## Films that contain aluminium: calculated ionisation energy, mean nearest-neighbour distance and band gap

For 8 films that contain aluminium, the ionisation energy, mean nearest-neighbour distance and band gap were calculated in VASP 6.6.1 at the PBE level and are listed below.

| crystal | crystal structure | film | ionisation energy (eV) | mean nearest-neighbour distance (Å) | band gap (eV) |
|---|---|---|---|---|---|
| Y2ScAlN4(11-20) | R-3m | 4.9 Å | 3.176 | 2.1180 | 0.38 |
| Al2In3As4P(11-20) | R3m | 6.3 Å | 5.157 | 2.5371 | 0.53 |
| AlIn2As3(010) | Cc | 19.2 Å | 4.994 | 2.5387 | 0.67 |
| Al3B2As3P2(11-20) | R3m | 7.5 Å | 5.223 | 2.1638 | 0.81 |
| ZnAlInS4(11-20) | R3m | 4.0 Å | 5.903 | 2.3500 | 1.67 |
| AlGaAsN(11-20) | R3m | 3.5 Å | 5.427 | 1.9831 | 2.15 |
| AlN(0001) | P6_3/mmc | 10.5 Å | 5.337 | 1.9133 | 3.28 |
| ScAlO3(001) | Pnma | 9.9 Å | 6.327 | 1.9302 | 3.51 |

At the top of the band gap range sits ScAlO3(001) with 3.51 eV. At the bottom is Y2ScAlN4(11-20) with 0.38 eV. Where band gap is larger, ionisation energy is usually higher too. Compare AlN(0001) with ZnAlInS4(11-20). The band gap of AlN(0001) is larger (3.28 eV against 1.67 eV), yet its ionisation energy (5.337 eV) is lower than that of ZnAlInS4(11-20) (5.903 eV). Mean band gap: 1.04 eV for the 4 crystals that contain arsenic, 2.21 eV for all others.